### Calculated net spin moment per atom and density for crystals that contain nickel

For 7 crystals that contain nickel, we calculated the net spin moment per atom and density with PBE, running VASP 6.6.1. Here is what came out.

```
crystal	structure	net moment per atom (μB)	density (g/cm³)
La2AlNiO6	R-3	0.100	6.7
AlCoNiRu	F-43m	0.513	8.3
La2CoNiSe6	R-3	0.087	6.7
Co4NiPdGe2O8	C2/m	0.029	6.7
InNi2Re	Heusler	0.392	12.3
MnFeNiPt	P4mm	1.929	11.3
LuNi5	P6/mmm	0.256	9.7
```

- As a rough rule here, the larger the net spin moment per atom, the higher the density.
- Compare AlCoNiRu with InNi2Re. The net spin moment per atom is larger for AlCoNiRu (0.513 μB against 0.392 μB), but the density of AlCoNiRu is lower (8.3 g/cm³ against 12.3 g/cm³).
- None of the other crystals reaches the net spin moment per atom of MnFeNiPt, which is 1.929 μB, and none goes below that of Co4NiPdGe2O8, which is 0.029 μB.